## Table of calculated formation energy and bulk modulus for crystals that contain aluminium

For 11 crystals that contain aluminium, the formation energy and bulk modulus were calculated with SevenNet-0 using SevenNet 0.13.0. The results are collected in the following table.

```
crystal,structure,formation energy (eV/atom),bulk modulus (GPa)
Al3InSb2P2,R3m,-0.28,53.09
AlIn2As2P,I-4m2,-0.32,57.70
Al2In3AsP4,Cm,-0.37,64.05
AlInAu,half-Heusler,-0.29,76.49
Al6AsP5,P-4m2,-0.62,84.55
Al4B4Sb2AsP5,P1,-0.13,88.26
Zr2HfTi3Al2Ni,Amm2,-0.30,100.74
ScAlSnPbO6,R3,-2.29,134.37
Al2NiPd,P2_1/m,-0.77,152.30
TiAl2Ir,I-4m2,-0.77,171.22
Y2ScAlN4,R-3m,-1.54,193.57
```

The highest bulk modulus in the table belongs to Y2ScAlN4 (193.57 GPa), the lowest to Al3InSb2P2 (53.09 GPa). There is a general tendency for the formation energy to be lower in crystals with a higher bulk modulus. Not every pair follows the trend, however. Al4B4Sb2AsP5 has a higher bulk modulus than AlIn2As2P, with 88.26 GPa compared with 57.70 GPa, but its formation energy of -0.13 eV/atom is higher than the -0.32 eV/atom of AlIn2As2P.